Computed elastic constant C12 and transverse speed of sound across crystals that contain gallium

Calculations with PBEsol in VASP 6.6.1 gave the elastic constant C12 and transverse speed of sound of 9 crystals that contain gallium, which are listed here. The mean atomic mass is not a calculated result but follows from the formula.

| crystal | C12 (GPa) | mean atomic mass (u) | transverse speed of sound (km/s) |
|---|---|---|---|
| GaAgHg2Se4 (I-42m) | 49.7 | 112 | 1.5 |
| Al2GaPN2 (P3m1) | 75.2 | 30 | 3.9 |
| AlGa2InP4 (P-4m2) | 31.8 | 51 | 3.4 |
| Ga2In2SbAs3 (R3m) | 37.8 | 89 | 2.3 |
| GaCd2AgS4 (I-42m) | 59.4 | 66 | 2.0 |
| ZnGa2O4 (spinel) | 156.2 | 38 | 3.6 |
| GaInP2 (P3m1) | 48.6 | 62 | 3.0 |
| GaInAs2 (P3m1) | 42.3 | 84 | 2.4 |
| AlGa3S6 (R3) | 80.4 | 43 | 3.0 |

The transverse speed of sound ranges from 1.5 km/s for GaAgHg2Se4 to 3.9 km/s for Al2GaPN2. The mean atomic mass is mostly lower where the transverse speed of sound is higher, though not in every case.

The tendency does not hold for AlGa2InP4 and AlGa3S6. The transverse speed of sound of AlGa2InP4 is higher, 3.4 km/s against 3.0 km/s, but its mean atomic mass, 51 u, is higher than that of AlGa3S6, 43 u. For the 3 crystals that contain phosphorus, the mean transverse speed of sound is 3.4 km/s. For the remaining crystals it is 2.5 km/s.